Density and mean nearest-neighbour distance of crystals of space group P2/m that contain fluorine

For 10 crystals of space group P2/m that contain fluorine, the density and mean nearest-neighbour distance were computed at the r2SCAN level with VASP 6.6.1. The results are collected in the table. The mean atomic mass is not a result of the calculations but follows directly from the formula.

| crystal | density (g/cm³) | mean atomic mass (u) | mean nearest-neighbour distance (Å) |
|---|---|---|---|
| VCuI2F | 5.310 | 77 | 2.4489 |
| Mg3CdF8 | 3.945 | 28 | 1.9932 |
| BaSnF6 | 4.753 | 46 | 2.1522 |
| NbCuBr2F | 5.416 | 67 | 2.3546 |
| Mg3HgF8 | 4.875 | 35 | 2.0006 |
| BaSiF6 | 4.225 | 35 | 1.9847 |
| VCuCl2F | 3.772 | 41 | 2.2510 |
| VCuBr2F | 4.763 | 59 | 2.3332 |
| BaTiF6 | 4.097 | 37 | 2.0851 |
| Ag4OF | 8.873 | 78 | 2.3411 |

Crystals with a higher mean atomic mass tend to have a higher density as well. This tendency is not followed by VCuCl2F and Mg3HgF8. Although VCuCl2F has the higher mean atomic mass (41 u against 35 u), its density is lower (3.772 g/cm³ against 4.875 g/cm³). Heavier atoms are found in VCuCl2F than in Mg3HgF8, yet VCuCl2F has the lower density. The reason lies in the volume per atom, which is 18.00 Å³ for VCuCl2F and 12.08 Å³ for Mg3HgF8. As density equals mean atomic mass over volume per atom, the larger volume of VCuCl2F decides the comparison.

It cannot be concluded from calculations of this kind that all of these crystals can be made. Some exist only on paper.